## Point defects in crystals that contain silicon: outward shift of the neighbours, defect formation energy, gap between filled and empty levels and maximum shift of a host atom

Each row of the table belongs to one of 6 point defects in crystals that contain silicon and gives outward shift of the neighbours, defect formation energy, gap between filled and empty levels and maximum shift of a host atom, calculated with PBE in CP2K.

```
crystal  crystal structure                                                defect  mean outward shift of neighbours (Å)  defect formation energy (eV)  gap between filled and empty levels (eV)  max. shift of a host atom (Å)
ZrPtSi                Pnma                          Pt vacancy, cell of 23 atoms                                 -0.09                          3.10                                       0.0                            0.1
Si13Ge3                 Cm          Si vacancy (site 11 of 13), cell of 31 atoms                                  0.19                          2.81                                       0.3                            0.8
Si2Ge                 C2/m            Si vacancy (site 2 of 4), cell of 35 atoms                                 -0.22                          2.48                                       0.0                            0.3
SiGe3                P-4m2  Ge vacancy (next to 2 Ge and 2 Si), cell of 31 atoms                                 -0.20                          3.06                                       0.0                            0.4
SnSiO4              C222_1                   Si-on-Sn antisite, cell of 24 atoms                                 -0.33                         -4.47                                       3.2                            0.4
SiGe                    Cm     Ge-on-Si antisite (site 1 of 5), cell of 30 atoms                                  0.05                         -0.04                                       0.6                            0.0
```

The gap between filled and empty levels and the defect formation energy tend to move in opposite directions: a crystal whose gap between filled and empty levels is larger usually has a lower defect formation energy. Against the trend, the defect formation energy of the Si vacancy in Si13Ge3 (2.81 eV) is higher than that of the Si vacancy in Si2Ge (2.48 eV), even though the gap between filled and empty levels of the Si vacancy in Si13Ge3 is larger, 0.3 eV against 0.0 eV. For these energies, the defects are neutral and the pure elements serve as the source and sink of atoms.